### Shear modulus and formation energy of crystals that contain barium

Calculations with WC, run in SIESTA 5.4.2, provide the shear modulus and formation energy of the 18 crystals that contain barium in the table below.

```
crystal                    shear modulus (GPa)  formation energy (eV/atom)
BaTiO3 (cubic perovskite)               115.71                     -3.3862
BaSrTiSnO6 (F-43m)                      105.51                     -2.8611
BaZrO3 (cubic perovskite)               100.79                     -3.5360
BaSnO3 (cubic perovskite)                99.14                     -2.3255
Ba2TiPbO6 (Fm-3m)                        89.42                     -2.6671
Ba2ZrPbO6 (P4/mmm)                       83.07                     -2.6686
BaTi2SnO6 (Amm2)                         60.13                     -2.8862
BaAgBi (P6_3/mmc)                        26.13                     -0.7060
BaLi2Se2 (I4/mmm)                        25.58                     -1.6798
BaAg2Se2 (I4/mmm)                        23.28                     -0.9612
BaCa2PbS (P4/mmm)                        22.76                     -1.1498
BaCu2Se2 (I4/mmm)                        22.44                     -0.9211
Ba2BiSbCl2O4 (Amm2)                      21.99                     -2.1754
BaPbF6 (R-3m)                            21.17                     -2.7659
BaIn3 (Cu3Au type)                       20.76                     -0.3390
BaAu2Se2 (I4/mmm)                        18.49                     -0.7388
BaCa2PbSe (P4/mmm)                       18.45                     -0.9946
BaAu2O2 (I4_1/amd)                       17.85                     -1.1937
```

The shear modulus ranges from 17.85 GPa for BaAu2O2 to 115.71 GPa for BaTiO3. When we move to crystals whose shear modulus is higher, the formation energy mostly becomes lower. The tendency does not hold for BaAgBi and BaPbF6. Although BaAgBi has a higher shear modulus (26.13 GPa against 21.17 GPa), its formation energy is higher than that of BaPbF6 (-0.7060 eV/atom against -2.7659 eV/atom). Compare BaCu2Se2 with BaAu2O2 as well. Here the higher shear modulus belongs to BaCu2Se2 (22.44 GPa, while BaAu2O2 has 17.85 GPa), and still BaCu2Se2 shows a higher formation energy, namely -0.9211 eV/atom against -1.1937 eV/atom. Crystals that contain titanium, 4 in this table, reach a mean shear modulus of 92.69 GPa, while the others average 37.28 GPa. Compare BaPbF6 and BaIn3: the shear modulus is 21.17 GPa and 20.76 GPa, nearly equal, while the formation energy is -2.7659 eV/atom and -0.3390 eV/atom.